## Calculated formation energy, density and net spin moment per atom of crystals that contain vanadium

Below are 15 crystals that contain vanadium. Their formation energy, density and net spin moment per atom come from calculations with HSE06 in the unnamed code.

| crystal | structure | formation energy (eV/atom) | density (g/cm³) | net moment per atom (μB) |
|---|---|---|---|---|
| VAg3 | P4/mmm | 0.0506 | 8.991 | 0.00 |
| V2Co4Si3Ge | Amm2 | -0.1779 | 6.370 | 0.61 |
| V2Zn5Pt | C222 | -0.2207 | 8.720 | 0.57 |
| VAu3 | P4/mmm | -0.2343 | 15.735 | 0.00 |
| HfV3Co4 | Im-3m | -0.3220 | 8.762 | 0.93 |
| Hf3VCo4 | Im-3m | -0.4886 | 11.026 | 0.67 |
| MgVN2 | P3m1 | -0.8859 | 4.142 | 0.25 |
| HfNbV2N4 | P4/mmm | -1.3888 | 8.643 | 0.50 |
| VPbO2 | R-3m | -1.8490 | 8.357 | 0.49 |
| VSnO4 | Pmn2_1 | -2.0239 | 5.343 | 0.17 |
| MgVO2 | C2/m | -2.6526 | 4.641 | 0.00 |
| NbVO4 | Pmn2_1 | -2.6684 | 4.674 | 0.33 |
| TiVO4 | Pmn2_1 | -2.8457 | 4.093 | 0.17 |
| ZrVO4 | Pc | -3.0652 | 5.368 | 0.17 |
| HfVF6 | Fm-3m | -3.7202 | 4.200 | 0.38 |

We see no clear link between the net spin moment per atom and the density here. The mean net spin moment per atom is 0.74 μB for the 3 crystals that contain cobalt. It is 0.25 μB for the other crystals.